## Calculated minimum optical phonon frequency, density and bulk modulus for crystals of space group R3m

We start from 8 crystals of space group R3m. For each of them the table gives the minimum optical phonon frequency, density and bulk modulus, calculated at the PBE level with VASP.

```
crystal     min. optical phonon at Γ (cm⁻¹)  density (g/cm³)  bulk modulus (GPa)
Zn2Cd2HgS5                             23.1            4.996               57.25
AlGa2In2P5                             44.9            3.974               69.07
GaInBiAs                               35.2            6.175               42.06
Al5As2PN2                              54.4            3.285               91.21
Ga2In3As4P                             33.0            5.074               54.18
Zr2Co2SbAs                            129.7            7.745              142.32
AlGa3InSb5                             29.5            5.083               43.39
Mg2AsCl                                57.3            2.412               26.46
```

The density ranges from 2.412 g/cm³ for Mg2AsCl to 7.745 g/cm³ for Zr2Co2SbAs. Sorting the crystals by density does not bring any order into the bulk modulus.

One should expect PBE to give volumes slightly above the measured ones. The densities are then slightly too low. These results do not establish that each crystal can be made. Some of the structures here exist only on paper.